Calculated band gaps for a set of crystals that contain arsenic

The following table reports calculated values of the band gaps for 10 crystals that contain arsenic, obtained at the r2SCAN+D3(BJ) level in VASP 6.6.1. Before these calculations, all structures were relaxed using PBE. Only the mean atomic mass is independent of the calculations, being determined by the formula alone.

```
crystal       structure  mean atomic mass (u)  band gap (eV)
Ba8Bi2AsP          Amm2                135.21          0.000
In2SbAs3          P-6m2                 96.03          0.000
In2AsN             Pmm2                 79.64          0.000
In3SbAs2           Imm2                102.68          0.000
Ga2In3As3N2         R3m                 73.67          0.000
Na3AsP2H18        P-3m1                  9.33          0.367
In4AsP3      I2_12_12_1                 78.39          0.612
Al4SbAs3             Cm                 56.81          1.384
AlGa3As2P2   I2_12_12_1                 55.99          1.597
Al4GaAs5            I-4                 55.23          1.849
```

Those 3 crystals in the table that contain aluminium show a mean band gap of 1.610 eV, the rest one of 0.140 eV. On the whole, the mean atomic mass and the band gap move in opposite directions: where the mean atomic mass is higher, the band gap is usually smaller. One pair that goes against it is Al4SbAs3 and Na3AsP2H18. Although Al4SbAs3 has the higher mean atomic mass, 56.81 u compared with 9.33 u, its band gap of 1.384 eV is larger than the 0.367 eV of Na3AsP2H18.